The values in this table come from PET-MAD-S 1.6 calculations in UPET 0.3.1 and cover the volume per atom and density of 14 crystals of space group Pmma.

| crystal | volume per atom (Å³) | density (g/cm³) |
|---|---|---|
| SiSn | 27.039 | 4.51 |
| TiGeO4 | 10.914 | 4.68 |
| HfSnO4 | 20.332 | 4.92 |
| WMoO6 | 14.107 | 5.53 |
| ZrHfSi4 | 16.420 | 6.44 |
| CuHgSBr | 24.198 | 6.45 |
| ZrHfO4 | 14.210 | 6.50 |
| AlAg | 16.361 | 6.84 |
| AuTe2I | 31.812 | 7.56 |
| VWB4 | 8.246 | 9.33 |
| NiMo | 12.950 | 9.91 |
| NbWCO | 11.146 | 11.35 |
| Pt2SiGe | 15.447 | 13.19 |
| CdAu | 18.822 | 13.65 |

We find no clear link between the volume per atom and the density in this set. The density follows from the mean atomic mass over the volume per atom. For a mass in u and a volume in Å³, the factor 1.6605 converts the quotient to g/cm³. The density ranges from 4.51 g/cm³ for SiSn to 13.65 g/cm³ for CdAu.